### Films that contain copper: calculated surface energy, work function and density of states near the Fermi level

Calculated with PBEsol in VASP, the surface energy, work function and density of states near the Fermi level of 12 films that contain copper are collected in the table below.

| crystal | crystal structure | film | surface energy (J/m²) | work function (eV) | DOS within 0.2 eV of the Fermi level (states/eV per atom) |
|---|---|---|---|---|---|
| Ca2CuCl2O2(100) | I4/mmm | 3.8 Å | 0.65 | 5.402 | 0.20 |
| HfCu2P2(0001) | P-3m1 | 12.1 Å | 0.77 | 4.558 | 0.17 |
| Al2Cu(110) | Pmmm | 8.7 Å | 1.01 | 4.311 | 0.41 |
| MgCuO2(100) | Pmn2_1 | 8.3 Å | 1.07 | 5.198 | 0.55 |
| MnCuAs(100) | P4/nmm | 3.5 Å | 1.13 | 4.322 | 0.71 |
| Ti2CuAu(110) | P4mm | 9.0 Å | 1.85 | 4.474 | 0.85 |
| AlCuRu2(100) | Pmn2_1 | 8.6 Å | 1.90 | 4.928 | 0.88 |
| Hf2NiCu(010) | Amm2 | 9.7 Å | 2.06 | 3.751 | 0.97 |
| Ti4CuAg(110) | P4/mmm | 6.2 Å | 2.14 | 3.987 | 1.77 |
| FeCu(110) | P4/mmm | 7.0 Å | 2.16 | 4.565 | 0.86 |
| TiCuRuW(110) | P4mm | 6.6 Å | 2.49 | 4.839 | 1.03 |
| Ni2CuRu2(001) | C2/m | 10.8 Å | 3.52 | 5.064 | 1.49 |

Sorting by work function does not bring the densities of states near the Fermi level into any recognisable pattern. Close in work function (4.558 eV vs. 4.565 eV), HfCu2P2(0001) and FeCu(110) still differ clearly in density of states near the Fermi level: 0.17 states/eV per atom against 0.86 states/eV per atom.